We computed mean nearest-neighbour distance and minimum direct gap with AM05 in SIESTA 5.4.2 for 8 crystals of three elements, and the table gives the results. The mean atomic mass in the table is not a calculated result: it follows directly from the chemical formula.

```
crystal            mean atomic mass (u)  mean nearest-neighbour distance (Å)  minimum direct gap (eV)
Rb2PdCl4 (P4/mmm)                 59.88                               2.6004                     1.70
Rb2GeS3 (C2/m)                    56.62                               2.5997                     2.18
In4AsP3 (P-4m2)                   78.39                               2.5794                     0.38
MgPbS2 (P3m1)                     73.91                               2.5766                     1.76
Zn2TeS (R3m)                      72.60                               2.3973                     0.47
Cd4SiS6 (Cc)                      60.92                               2.3521                     1.55
LaAlO3 (R-3c)                     42.78                               2.0232                     3.92
MgTi2O5 (Cmc2_1)                  25.00                               1.9185                     2.85
```

At one end of the minimum direct gap range we find LaAlO3 with 3.92 eV, and at the other end In4AsP3 with 0.38 eV. There is a clear tendency in the table for a higher mean atomic mass to come with a smaller minimum direct gap. Look at MgPbS2 and Cd4SiS6 to see that the rule is not strict: MgPbS2 has a higher mean atomic mass (73.91 u against 60.92 u), but a larger minimum direct gap (1.76 eV against 1.55 eV).